Values of effective hole mass and band gap for 6 crystals that contain germanium follow. They were calculated with LDA in Quantum ESPRESSO 7.5. Before these calculations, each structure was relaxed with rVV10. The formula alone gives the mean atomic mass. It is not a calculated result.

| crystal | structure | hole mass (mₑ) | band gap (eV) | mean atomic mass (u) |
|---|---|---|---|---|
| GeSb2Te2Se2 | R3m | 0.16 | 0.30 | 104 |
| Sc2Ge2Te5 | P-3m1 | 0.78 | 0.66 | 97 |
| ScGeSnSbSe5 | P3m1 | 0.51 | 0.49 | 84 |
| Ge4Se3S | R3m | 0.19 | 0.39 | 70 |
| Ge2SeS | Pmn2_1 | 0.36 | 0.95 | 64 |
| Ge4SeS3 | R3m | 0.39 | 0.46 | 58 |

A larger band gap tends to go with a larger effective hole mass, with some exceptions. Compared with ScGeSnSbSe5, Ge2SeS has the larger band gap (0.95 eV against 0.49 eV), yet its effective hole mass of 0.36 mₑ is smaller than the 0.51 mₑ of ScGeSnSbSe5. The band gap ranges from 0.30 eV for GeSb2Te2Se2 to 0.95 eV for Ge2SeS.